# Table of crystals that contain oxygen with their band gap and effective electron mass

The table lists the band gap and effective electron mass of 7 crystals that contain oxygen, calculated with PBE in GPAW. The crystal structures come from an earlier relaxation with PBEsol. The formula alone fixes the mean atomic mass, so this column does not depend on the calculations.

| crystal | band gap (eV) | mean atomic mass (u) | electron mass (mₑ) |
|---|---|---|---|
| ZnCdMo2O8 (P2) | 2.23 | 41 | 1.5 |
| ZrAl2PbO6 (R32) | 2.08 | 45 | 1.3 |
| SiGe2CN4O2 (P1) | 3.49 | 27 | 0.6 |
| Si2As3PO14 (P1) | 2.79 | 27 | 0.5 |
| Y2SiGeO7 (C2/m) | 4.58 | 36 | 0.5 |
| HfSi2SnO8 (I-4m2) | 2.98 | 40 | 0.4 |
| Al4GeO8 (C2/m) | 3.97 | 24 | 0.4 |

The mean atomic mass and the band gap tend to move in opposite directions: a higher mean atomic mass usually comes with a smaller band gap. The tendency does not hold for Y2SiGeO7 and SiGe2CN4O2. Although Y2SiGeO7 has a higher mean atomic mass (36 u against 27 u), its band gap is larger than that of SiGe2CN4O2 (4.58 eV against 3.49 eV).